Table of effective electron mass and minimum direct gap for crystals that contain cadmium

The 9 crystals that contain cadmium in the table come with their effective electron mass and minimum direct gap. These are TPSS results from VASP 6.6.1. The geometries come from an earlier relaxation with r2SCAN. The column for mean atomic mass comes from the formula alone.

```
crystal,structure,electron mass (mₑ),mean atomic mass (u),minimum direct gap (eV)
Y2CdP2Br2,R3m,0.23,73.14,0.60
Cd6Te4SeS,P3,0.08,107.99,0.61
CdPbSe2,R-3m,0.19,119.39,0.69
Cd5Te4Se,Imm2,0.07,115.14,0.74
ZnCd5Se3S3,P3m1,0.11,80.04,0.90
CdSnO3,C2/m,0.20,55.82,0.90
HfCd4SnO8,P2/m,0.19,62.49,1.06
MgZnCd2Se4,Cm,0.12,78.80,1.25
CdSi2SnO6,C2/c,1.74,38.33,3.20
```

On the whole, the effective electron mass is smaller in crystals whose mean atomic mass is higher. The tendency does not hold for CdPbSe2 compared with ZnCd5Se3S3. CdPbSe2 has the higher mean atomic mass, 119.39 u against 80.04 u. Its effective electron mass of 0.19 mₑ is still larger than the 0.11 mₑ of ZnCd5Se3S3.

Whether each of these crystals can be made is an open question here. These calculations do not answer it. Some have never been made.